Distance to the site's neighbours and maximum gap near the Fermi level of point defects in crystals that contain oxygen

For 9 point defects in crystals that contain oxygen, the distance to the site's neighbours and maximum gap near the Fermi level below were computed with PBEsol using the unnamed code.

```
crystal     crystal structure                      defect  mean distance to neighbours (Å)  max. gap near the Fermi level (eV)
SiSn6O8                 F-43m                    16.7% Ge                             1.88                                1.40
Si3GeO8                  Immm  Ga-doped, cell of 48 atoms                             1.92                                3.97
YVO4                   I4_1/a  Hf-doped, cell of 24 atoms                             1.96                                2.61
In2Ag3BiO6               C2/m  Al-doped, cell of 36 atoms                             1.96                                1.86
KNbO3                    Amm2  Ta-doped, cell of 40 atoms                             2.00                                1.96
Ag2O3                    Fdd2                      25% In                             2.20                                0.47
Li7TaO6                    R3   S-doped, cell of 56 atoms                             2.29                                3.72
AlBiO3                    R3c                    12.5% Sb                             2.34                                2.68
BaTiO3                   P4mm                    12.5% Sr                             2.78                                1.85
```

The distance to the site's neighbours is largest for BaTiO3 with 12.5% Sr, at 2.78 Å, and smallest for SiSn6O8 with 16.7% Ge, at 1.88 Å. No clear link between maximum gap near the Fermi level and distance to the site's neighbours appears in these values.